Calculations with PBEsol in the unnamed plane-wave code provided the density of states near the Fermi level and distance to the site's neighbours of 6 zirconium-doped crystals that contain iridium, which are listed in the table below.

```
crystal     crystal structure                      defect  DOS within 0.4 eV of the Fermi level (states/eV per atom)  mean distance to neighbours (Å)
Ir                        fcc  Zr-doped, cell of 27 atoms                                                       0.89                            2.721
NbIr                   P4/mmm  Zr-doped, cell of 32 atoms                                                       0.83                            2.856
TiIr3              Cu3Au type  Zr-doped, cell of 32 atoms                                                       0.73                            2.762
Ti2PtIrSi4                 Pm  Zr-doped, cell of 32 atoms                                                       0.46                            2.647
IrO2                 P4_2/mnm  Zr-doped, cell of 24 atoms                                                       0.44                            2.051
Sc4Ir7Si6               Im-3m  Zr-doped, cell of 34 atoms                                                       0.42                            2.857
```

The density of states near the Fermi level ranges from 0.42 states/eV per atom for Zr-doped Sc4Ir7Si6 to 0.89 states/eV per atom for Zr-doped Ir. The density of states near the Fermi level and the distance to the site's neighbours show no clear relation in this table.